Crystals of three elements: density and minimum optical phonon frequency

For 7 crystals of three elements, we calculated the density and minimum optical phonon frequency. The calculations used PET-OMat-S and were carried out in UPET.

```
crystal   structure  density (g/cm³)  min. optical phonon at Γ (cm⁻¹)
Li2CN2       I4/mmm             1.50                           285.35
NaAg3Cl4      P-43m             3.58                            23.51
Ca3ReH7    P6_3/mmc             3.62                          -105.42
AlGa5As6         Pm             4.80                            53.88
TaSi5C6        P3m1             4.90                            72.76
GePbBr4        C2/m             5.29                           -93.06
ErNbMo4       F-43m             9.71                           143.58
```

For this set of crystals, the minimum optical phonon frequency does not track the density. Imaginary phonon frequencies appear in the table as negative numbers. Their presence means the structure cannot stay stable in this form.